For each of the 10 films that contain copper below, the electron affinity and ionisation energy were calculated with LDA, using GPAW 26.7.0. Before these calculations, the structures had been relaxed using PBE.

```
crystal          crystal structure                    film  electron affinity (eV)  ionisation energy (eV)
GaCuS2(110)                  I-42d                   3.8 Å                     3.8                    5.86
Cu2HgI4(101)                 I-42m                  16.7 Å                     4.7                    5.50
CuAgBr2(11-20)                P3m1                   8.3 Å                     4.3                    5.40
CuInS2(110)                  I-42d                   9.9 Å                     4.9                    5.39
Cu3AgO2(0001)                    –  12 Å, O at the surface                     5.0                    5.75
AlCuSe2(110)                 I-42d                  10.0 Å                     4.4                    5.61
CuAgAs2S2(100)              Pmn2_1                   3.9 Å                     4.9                    5.19
GaCuSe2(110)                 I-42d                   8.0 Å                     4.5                    5.41
AlIn2Cu3O6(100)               C2/m                   7.1 Å                     5.8                    5.90
CuSi2P3(11-20)                P3m1                   3.8 Å                     4.5                    5.34
```

In this table there is no clear relation between the electron affinity and the ionisation energy. The electron affinity is largest for AlIn2Cu3O6(100), at 5.8 eV, and smallest for GaCuS2(110), at 3.8 eV.